# Crystals of three elements: volume per atom and density

The volume per atom and density given here for 7 crystals of three elements are computed values. They come from SevenNet-l3i5 calculations carried out with SevenNet.

| crystal | structure | volume per atom (Å³) | density (g/cm³) |
|---|---|---|---|
| Hf3SiO8 | Immm | 11.48 | 8.33 |
| Mg3ZnF8 | Imm2 | 11.54 | 3.48 |
| ScInO3 | P6_3/mmc | 13.27 | 5.20 |
| HgPt5P | P4/mmm | 16.37 | 17.50 |
| Ba3GeO5 | I4/mcm | 18.06 | 5.77 |
| MgZn3Te4 | P-43m | 30.82 | 4.92 |
| ZnGa2Te4 | I-4 | 31.66 | 5.36 |

Volume per atom and density show no clear relation in this table. Density is mean atomic mass over volume per atom. A mass in u and a volume in Å³ give a ratio that becomes g/cm³ when multiplied by 1.6605. The density of HgPt5P is the highest in this set, at 17.50 g/cm³. At the other end, Mg3ZnF8 has a density of 3.48 g/cm³. Splitting the table helps here. The 3 crystals that contain zinc average 4.59 g/cm³ in density, and the rest average 9.20 g/cm³.